# Density, formation energy and volume per atom for a set of crystals of three elements

The table below gives density, formation energy and volume per atom for 9 crystals of three elements, calculated with PBE using Quantum ESPRESSO 7.5. Unlike the other columns, the mean atomic mass does not come from the calculations but from the formula of each crystal.

| crystal | structure | density (g/cm³) | formation energy (eV/atom) | volume per atom (Å³) | mean atomic mass (u) |
|---|---|---|---|---|---|
| LiNO2 | Imm2 | 2.051 | -0.8632 | 10.72 | 13 |
| TiNbO4 | Pmn2_1 | 4.991 | -2.7882 | 11.35 | 34 |
| YSc4N5 | Immm | 4.628 | -1.8457 | 12.15 | 34 |
| Al2CoCu2 | Imm2 | 6.269 | -0.1346 | 12.71 | 48 |
| Y6TeO12 | R-3 | 5.383 | -3.0889 | 13.85 | 45 |
| Pt8Si5Ge3 | Pm | 12.521 | -0.5890 | 15.91 | 120 |
| Zr2Si3Pb | C2/m | 6.916 | -0.4315 | 18.96 | 79 |
| Sr3AlN3 | P6_3/m | 4.038 | -0.8043 | 19.50 | 47 |
| In4SbAs3 | P-43m | 5.336 | -0.1924 | 31.34 | 101 |

Across the table, a higher mean atomic mass tends to go with a higher formation energy. Compare Y6TeO12 with LiNO2. Although Y6TeO12 has the higher mean atomic mass (45 u, against 13 u), its formation energy of -3.0889 eV/atom is lower than the -0.8632 eV/atom of LiNO2. The highest formation energy here is that of Al2CoCu2, -0.1346 eV/atom, and the lowest is that of Y6TeO12, -3.0889 eV/atom.